**Calculated density of states near the Fermi level and mean nearest-neighbour distance of crystals that contain platinum**

For 18 crystals that contain platinum, the density of states near the Fermi level and mean nearest-neighbour distance were calculated with WC using SIESTA 5.4.2, and the results are collected in the table below.

```
crystal   structure  DOS within 0.2 eV of the Fermi level (states/eV per atom)  mean nearest-neighbour distance (Å)
HfPt2        I4/mmm                                                       0.57                                2.787
FeCoNiPt       Pmmm                                                       0.73                                2.550
Mn3Zn4Pt       Cmmm                                                       0.64                                2.623
CuPt        WC type                                                       0.40                                2.659
YPt2Si2      P4/nmm                                                       0.49                                2.563
CoPt3B4          Pm                                                       0.25                                2.014
GaPt2Sb      Pmn2_1                                                       0.27                                2.603
YGaPt         P-62m                                                       0.67                                2.759
TiPt4Si3         Pm                                                       0.35                                2.437
AgPt3        I4/mmm                                                       1.31                                2.797
LaPt2Si2     P4/nmm                                                       0.53                                2.616
PtTe       P4_2/mmc                                                       0.18                                2.614
CoPtSi2      Pmn2_1                                                       0.23                                2.327
ScIn3Pt2        R3m                                                       0.50                                2.733
CoPt         P4/mmm                                                       1.12                                2.630
Al3Pt2        P-3m1                                                       0.17                                2.529
FePt      CsCl type                                                       1.35                                2.618
Pt2SiGe      Pmc2_1                                                       0.24                                2.452
```

The highest density of states near the Fermi level in the table belongs to FePt, at 1.35 states/eV per atom, while the lowest is that of Al3Pt2, at 0.17 states/eV per atom. On the whole, the mean nearest-neighbour distance is larger where the density of states near the Fermi level is higher. Compared with CuPt, FeCoNiPt has the higher density of states near the Fermi level (0.73 states/eV per atom against 0.40 states/eV per atom) and nevertheless the smaller mean nearest-neighbour distance (2.550 Å against 2.659 Å), contrary to the tendency. The same irregularity appears for FePt relative to HfPt2. Here FePt has the higher density of states near the Fermi level of the two, with 1.35 states/eV per atom against 0.57 states/eV per atom, and yet its mean nearest-neighbour distance is smaller, amounting to 2.618 Å as against 2.787 Å for HfPt2.